Comparing net spin moment per atom, volume per atom and formation energy in crystals of space group P4/mmm that contain oxygen

Each row is one of 8 crystals of space group P4/mmm that contain oxygen, with its net spin moment per atom, volume per atom and formation energy as calculated with PBEsol in the unnamed plane-wave code.

```
crystal     net moment per atom (μB)  volume per atom (Å³)  formation energy (eV/atom)
PrBi2BrO4                        0.2                  17.4                     -2.0031
CoHgPb2O4                        0.2                  16.2                     -0.7906
HfRuPb2O6                        0.1                  13.1                     -1.7414
Ru2SnPb3O9                       0.3                  12.6                     -1.1087
La2ScFeO6                        0.2                  12.0                     -2.9197
Sr2FeRuO6                        0.4                  11.5                     -1.9908
Ca2Cr2O5                         0.6                  11.4                     -2.3308
Sr2VMnO6                         0.3                  11.0                     -2.6343
```

Broadly, crystals with a larger volume per atom have a smaller net spin moment per atom, though not every pair follows this. One exception is PrBi2BrO4 against HfRuPb2O6: PrBi2BrO4 has the larger volume per atom (17.4 Å³ against 13.1 Å³), yet its net spin moment per atom is larger, 0.2 μB against 0.1 μB. Of all the crystals here, PrBi2BrO4 gives the largest volume per atom, 17.4 Å³, and Sr2VMnO6 the smallest volume per atom, 11.0 Å³.